Table entries give the change in volume per atom, distance to the site's neighbours and density of states near the Fermi level for 8 point defects in crystals that contain tellurium. These values come from PBEsol calculations carried out in VASP.

```
crystal     crystal structure                      defect  change in volume (%)  mean distance to neighbours (Å)  DOS within 0.4 eV of the Fermi level (states/eV per atom)
Te                     P4/mmm                    3.12% Se                -0.729                             3.09                                                      0.587
MnTe2                    Pa-3   V-doped, cell of 24 atoms                 2.324                             2.69                                                      0.837
ScTe                NiAs type  In-doped, cell of 36 atoms                 1.982                             3.07                                                      0.753
ReMoTe2S2                Imm2  As-doped, cell of 24 atoms                -0.742                             2.61                                                      0.375
PdTeSe                   P3m1                     11.1% P                -1.271                             2.45                                                      0.426
CrTe                NiAs type                     5.56% I                 1.213                             2.87                                                      0.670
Cd2SnTeSe2               P3m1   P-doped, cell of 24 atoms                -1.714                             2.77                                                      0.198
AgBiTe2                  R-3m  Sb-doped, cell of 28 atoms                -0.586                             2.99                                                      0.300
```

The change in volume per atom ranges from -1.714 % for P-doped Cd2SnTeSe2 to 2.324 % for V-doped MnTe2. The density of states near the Fermi level and the change in volume per atom tend to increase together. The tendency does not hold for PdTeSe with 11.1% P and Sb-doped AgBiTe2. Of the two, PdTeSe with 11.1% P has the higher density of states near the Fermi level, at 0.426 states/eV per atom compared with 0.300 states/eV per atom. Its change in volume per atom, however, is smaller: -1.271 % compared with -0.586 %.